Crystals that contain hydrogen: density, minimum direct gap and mean nearest-neighbour distance

Using rVV10 in the unnamed plane-wave code, we calculated the density, minimum direct gap and mean nearest-neighbour distance of 19 crystals that contain hydrogen, and the results are listed below. For mean atomic mass, the formula is all that is needed, so this column is not a calculated property.

| crystal | density (g/cm³) | mean atomic mass (u) | minimum direct gap (eV) | mean nearest-neighbour distance (Å) |
|---|---|---|---|---|
| HSeC2 (C2/c) | 2.820 | 26 | 0.9 | 1.374 |
| TeH4CN2 (Pnma) | 2.600 | 21 | 2.4 | 1.204 |
| CaH6C2 (P2_1/c) | 1.405 | 8 | 3.1 | 1.254 |
| H2C7S6 (P-1) | 2.034 | 19 | 1.0 | 1.448 |
| ZnSi2H6 (P2_1/c) | 1.789 | 14 | 2.7 | 1.600 |
| H6SeC8 (P2_1) | 1.873 | 12 | 2.3 | 1.219 |
| H2C4SN (P2_1/c) | 1.737 | 12 | 2.8 | 1.273 |
| CaAlSiH (P3m1) | 2.267 | 24 | 1.3 | 2.091 |
| HgH4C3Br2N (P-1) | 4.094 | 38 | 2.3 | 1.541 |
| H2C5S2N2 (P2_1/c) | 1.829 | 14 | 1.5 | 1.316 |
| H5C7 (P2_1) | 1.305 | 7 | 2.7 | 1.144 |
| H3SeC4 (P2_1/c) | 2.245 | 16 | 2.3 | 1.225 |
| SnH20Se2C8Cl4 (P2_1/c) | 2.174 | 15 | 2.3 | 1.349 |
| H8C13O (P2/c) | 1.457 | 8 | 2.4 | 1.173 |
| H12C11S (P-1) | 1.346 | 7 | 2.6 | 1.175 |
| H7C11N (P2_1/c) | 1.469 | 8 | 2.0 | 1.165 |
| Te6H2C7 (P-1) | 4.504 | 57 | 0.4 | 1.593 |
| H3CF (P2_1/c) | 1.288 | 7 | 6.8 | 1.162 |
| AuHO2 (Pmn2_1) | 7.997 | 57 | 1.6 | 1.406 |

The largest minimum direct gap in the table belongs to H3CF (6.8 eV). The smallest minimum direct gap belongs to Te6H2C7 (0.4 eV). On the whole, minimum direct gap and density pull in opposite directions here: where the minimum direct gap is larger, the density is usually lower. Exceptions exist. For TeH4CN2, the minimum direct gap is 2.4 eV and the density 2.600 g/cm³, for H2C5S2N2 they are 1.5 eV and 1.829 g/cm³, so the minimum direct gap of TeH4CN2 is larger while its density is higher. A further exception is HgH4C3Br2N compared with H2C7S6. Its minimum direct gap is larger, 2.3 eV against 1.0 eV, but its density of 4.094 g/cm³ is higher than the 2.034 g/cm³ of H2C7S6.